## Computed values of elastic constant C13, formation energy, volume per atom and transverse speed of sound for crystals of space group I-42m

I used SevenNet 0.13.0 with SevenNet-l3i5 to calculate the elastic constant C13, formation energy, volume per atom and transverse speed of sound for 9 crystals of space group I-42m. The table gives the values I obtained.

<table>
<tr><th>crystal</th><th>C13 (GPa)</th><th>formation energy (eV/atom)</th><th>volume per atom (Å³)</th><th>transverse speed of sound (km/s)</th></tr>
<tr><td>Al4CN2O</td><td>133</td><td>-1.350</td><td>11.069</td><td>5.323</td></tr>
<tr><td>Al4CSN2</td><td>132</td><td>-0.899</td><td>12.724</td><td>4.897</td></tr>
<tr><td>Al4SeCN2</td><td>120</td><td>-0.756</td><td>13.222</td><td>4.122</td></tr>
<tr><td>HfCu2HgS4</td><td>54</td><td>-0.607</td><td>21.749</td><td>1.547</td></tr>
<tr><td>TiCdCu2Se4</td><td>49</td><td>-0.563</td><td>24.230</td><td>1.659</td></tr>
<tr><td>ZrCdCu2Se4</td><td>48</td><td>-0.574</td><td>25.366</td><td>1.447</td></tr>
<tr><td>KNa2AsO4</td><td>33</td><td>-1.726</td><td>15.840</td><td>2.534</td></tr>
<tr><td>KLi2AsO4</td><td>32</td><td>-1.820</td><td>13.129</td><td>3.067</td></tr>
<tr><td>LiAg2AsO4</td><td>30</td><td>-0.982</td><td>13.925</td><td>1.397</td></tr>
</table>

I found the highest transverse speed of sound for Al4CN2O, at 5.323 km/s, while the lowest belongs to LiAg2AsO4, at 1.397 km/s. When I compared the transverse speed of sound with the volume per atom, a higher transverse speed of sound was most of the time linked to a smaller volume per atom. An example that breaks the pattern is TiCdCu2Se4 compared with LiAg2AsO4. Its transverse speed of sound (1.659 km/s) is higher than that of LiAg2AsO4 (1.397 km/s), and still its volume per atom (24.230 Å³) is larger than the 13.925 Å³ of LiAg2AsO4. The mean transverse speed of sound is 4.781 km/s among the 3 crystals that contain carbon and 1.942 km/s among those that do not.